Minimum direct gaps of crystals of space group R-3m

The table covers 10 crystals of space group R-3m. Its columns give the minimum direct gaps, as calculated with r2SCAN+rVV10 in VASP. Before the calculations, all structures were relaxed with r2SCAN+D3(BJ). The mean atomic mass was not computed in the calculations. It is derived from the formula.

```
crystal   mean atomic mass (u)  minimum direct gap (eV)
ZrO2                     41.07                     4.66
GaS                      50.89                     2.06
AlTe                     77.29                     2.01
ZrS2                     51.78                     1.80
Bi2S3                   102.83                     0.98
Tl2O                    141.59                     0.89
In2Se3                   93.31                     0.68
La2GeBr2                102.05                     0.67
InTe                    121.21                     0.65
Sb2Te3                  125.26                     0.26
```

The mean atomic mass and the minimum direct gap tend to move in opposite directions. A higher mean atomic mass usually goes with a smaller minimum direct gap. The tendency does not hold for Bi2S3 and In2Se3. The mean atomic mass of Bi2S3 is higher: 102.83 u against 93.31 u. But its minimum direct gap is larger: 0.98 eV against 0.68 eV. Tl2O and La2GeBr2 likewise depart from the pattern. Although Tl2O has a higher mean atomic mass (141.59 u versus 102.05 u), its minimum direct gap is larger (0.89 eV versus 0.67 eV). Of the crystals in the table, ZrO2 has the largest minimum direct gap, at 4.66 eV. Sb2Te3 has the smallest, at 0.26 eV.